Using the unnamed code with r2SCAN, I calculated the density of states near the Fermi level and change in volume per atom of 19 point defects in crystals that contain hafnium, and these are the values.

| crystal | crystal structure | defect | DOS within 0.4 eV of the Fermi level (states/eV per atom) | change in volume (%) |
|---|---|---|---|---|
| HfTaNb4N6 | Amm2 | O-doped, cell of 24 atoms | 0.2 | 0.33 |
| Hf4TiC5 | R-3m | Sc-doped, cell of 30 atoms | 0.2 | 0.00 |
| HfN | rock salt | 3.7% Zr | 0.3 | 0.11 |
| HfSi2 | Cmcm | 12.5% Ga | 0.2 | 1.05 |
| HfTi3 | P4/mmm | V-doped, cell of 32 atoms | 1.5 | -1.29 |
| Hf2Ti4C3N3 | C2 | B-doped, cell of 36 atoms | 0.3 | 0.97 |
| Hf2Ti2NbN5 | R3m | W-doped, cell of 40 atoms | 0.4 | -0.32 |
| HfW2 | cubic Laves | V-doped, cell of 24 atoms | 0.4 | -0.75 |
| Hf2Ni2Si3 | Cmcm | Ge-doped, cell of 28 atoms | 0.4 | 0.63 |
| Hf5N4 | R-3m | Ti-doped, cell of 36 atoms | 0.4 | -0.82 |
| HfAl3 | I4/mmm | Sc-doped, cell of 40 atoms | 0.3 | 0.24 |
| Zr3HfC4 | Pm-3m | V-doped, cell of 32 atoms | 0.2 | -1.98 |
| Hf6O | P-31c | 12.5% C | 0.5 | 0.39 |
| HfGe2Sn | R3m | 25% As | 0.3 | -0.42 |
| Zr7HfN8 | C2/m | 12.5% C | 0.3 | 1.11 |
| ZrHf4Ti2IrSi8 | Pm | 25% Na | 0.4 | 1.20 |
| Hf6C5 | C2/m | 6.67% Cl | 0.3 | 1.93 |
| HfTiSi4 | C2/m | 12.5% Al | 0.2 | 0.94 |
| Zr3Hf3Pd2Si8 | Pm | 12.5% Al | 0.4 | 0.75 |

Of all entries, Hf6C5 with 6.67% Cl shows the largest change in volume per atom, at 1.93 %, while the smallest change in volume per atom belongs to V-doped Zr3HfC4, at -1.98 %. Knowing the change in volume per atom of a crystal here says little about its density of states near the Fermi level. Taking the 5 crystals that contain silicon separately, I get a mean change in volume per atom of 0.91 %. The other crystals average -0.04 %.